Each row is one of 10 crystals of space group Immm. The columns give the Young's modulus and density. These are calculated values, obtained with SevenNet-l3i5 in SevenNet 0.13.0.

```
crystal     Young's modulus (GPa)  density (g/cm³)
ZrCo2Si6                    133.9             4.82
Zr2Hf3C5                    395.3            10.07
Ti3TaO8                     244.5             5.64
Al3GaTe3Se                   72.9             5.28
CoPt2Si6                     70.2             7.68
Si3SnO8                     340.7             5.04
Mg2HgO3                     119.3             7.04
HfGeSn2O8                   226.7             7.13
Ti2NbWO8                    191.7             5.97
Hf2SiGeO8                   296.1             7.53
```

In this table, the Young's modulus says little about the density.